Listed below are 16 rhenium-doped crystals together with their change in volume per atom, substitution energy and distance to the site's neighbours. Each value comes from a calculation with MACE-MPA-0 in MACE.

| crystal | crystal structure | defect | change in volume (%) | substitution energy (eV) | mean distance to neighbours (Å) |
|---|---|---|---|---|---|
| Mn2Al | I4/mmm | Re-doped, cell of 27 atoms | 1.728 | 0.09 | 2.503 |
| Ni | fcc | Re-doped, cell of 27 atoms | 1.488 | 0.11 | 2.504 |
| GaN | wurtzite | Re-doped, cell of 36 atoms | 1.179 | 5.22 | 2.031 |
| SiGe | zinc blende | Re-doped, cell of 54 atoms | 0.919 | 3.39 | 2.422 |
| SrTiO3 | I4/mcm | Re-doped, cell of 40 atoms | 0.843 | 5.31 | 1.981 |
| Co | hcp | Re-doped, cell of 36 atoms | 0.703 | 0.40 | 2.518 |
| SrCaOsH6 | F-43m | Re-doped, cell of 36 atoms | 0.233 | 1.55 | 1.781 |
| Nb3Mo13 | Pm-3m | Re-doped, cell of 32 atoms | −0.159 | 0.05 | 2.744 |
| WMoSi4 | P2 | Re-doped, cell of 36 atoms | −0.255 | 0.22 | 2.625 |
| WSi2 | I4/mmm | Re-doped, cell of 27 atoms | −0.322 | 0.15 | 2.616 |
| Fe2MoB4 | Immm | Re-doped, cell of 35 atoms | −0.353 | 1.36 | 2.370 |
| HfW2 | cubic Laves | Re-doped, cell of 24 atoms | −0.475 | −0.41 | 2.689 |
| NbN | WC type | Re-doped, cell of 36 atoms | −0.518 | 2.71 | 2.224 |
| Cu2ZnSnSe4 | I-42m | Re-doped, cell of 40 atoms | −1.052 | 2.63 | 2.410 |
| InP | zinc blende | Re-doped, cell of 32 atoms | −1.954 | 1.66 | 2.356 |
| CdAs2 | I4_122 | Re-doped, cell of 24 atoms | −3.747 | 2.80 | 2.464 |

In most cases, a higher substitution energy goes together with a smaller distance to the site's neighbours. Comparing Re-doped SiGe with Re-doped SrCaOsH6 shows an exception. The substitution energy of Re-doped SiGe is higher (3.39 eV against 1.55 eV), while its distance to the site's neighbours is larger (2.422 Å against 1.781 Å).